A table of volume per atom and minimum optical phonon frequency for crystals that contain selenium

We report the volume per atom and minimum optical phonon frequency of 11 crystals that contain selenium, calculated at the PBEsol level with Quantum ESPRESSO 7.5.

```
crystal,volume per atom (Å³),min. optical phonon at Γ (cm⁻¹)
MgHgTeSe (Pmm2),30.465,25.4
Cd6SeS5 (P3m1),25.376,23.8
Hg4TeSe3 (P-43m),30.331,12.2
Li4PbSe2I2 (P4/mmm),26.935,11.9
PdSeS (Pca2_1),19.717,30.1
Mg2HgTe2Se (I-4m2),31.207,26.9
InCuSe2 (P-4m2),24.038,49.7
Ca3SeS2 (P-6m2),23.473,104.9
PdSe (P4_2/mmc),21.495,87.9
Hg3SeS2 (I-4m2),26.574,20.1
InTlSeS (R3m),24.782,45.2
```

- Crystals with a larger volume per atom tend to have a lower minimum optical phonon frequency.
- This does not hold for Mg2HgTe2Se and Li4PbSe2I2: Mg2HgTe2Se has the larger volume per atom (31.207 Å³ against 26.935 Å³), but its minimum optical phonon frequency is higher (26.9 cm⁻¹ against 11.9 cm⁻¹).
- Likewise, MgHgTeSe shows a larger volume per atom than Hg3SeS2 (30.465 Å³ versus 26.574 Å³), while its minimum optical phonon frequency (25.4 cm⁻¹) is higher than that of Hg3SeS2 (20.1 cm⁻¹).

Some of these crystals exist only on paper, and calculations of this type cannot tell whether all of them can be made.